Computed Debye temperature, elastic constant C12 and maximum zone-centre phonon frequency without LO shift of selected crystals of space group P4/mmm

The table below gives the Debye temperature, elastic constant C12 and maximum zone-centre phonon frequency without LO shift of 10 crystals of space group P4/mmm, all calculated with MACE-MPA-0 in MACE 0.3.16.

\begin{tabular}{lrrr}
\hline
crystal & elastic Debye temperature (K) & C12 (GPa) & max. phonon at Γ, no LO shift (cm⁻¹) \\
\hline
Ti2NiRh & 287.55 & 126.6 & 261 \\
Mg2ZnCdO4 & 529.35 & 110.3 & 535 \\
ScRuBi2O6 & 364.87 & 125.9 & 727 \\
MnCoPd6 & 328.39 & 126.8 & 201 \\
Zr2BC & 629.39 & 149.1 & 477 \\
NbAlC2 & 627.60 & 161.2 & 396 \\
LaYAl2O6 & 686.76 & 126.9 & 738 \\
HfZn5Ni & 307.07 & 44.2 & 239 \\
Li5TiAs2N & 457.95 & 21.9 & 587 \\
AlCuAg2 & 272.21 & 88.0 & 232 \\
\hline
\end{tabular}

The maximum zone-centre phonon frequency without LO shift is highest for LaYAl2O6 and lowest for MnCoPd6, the two values being 738 cm⁻¹ and 201 cm⁻¹. There is a general tendency for the Debye temperature to be higher in crystals with a higher maximum zone-centre phonon frequency without LO shift. Compared with Zr2BC, ScRuBi2O6 has the higher maximum zone-centre phonon frequency without LO shift (727 cm⁻¹ against 477 cm⁻¹) and yet the lower Debye temperature (364.87 K against 629.39 K).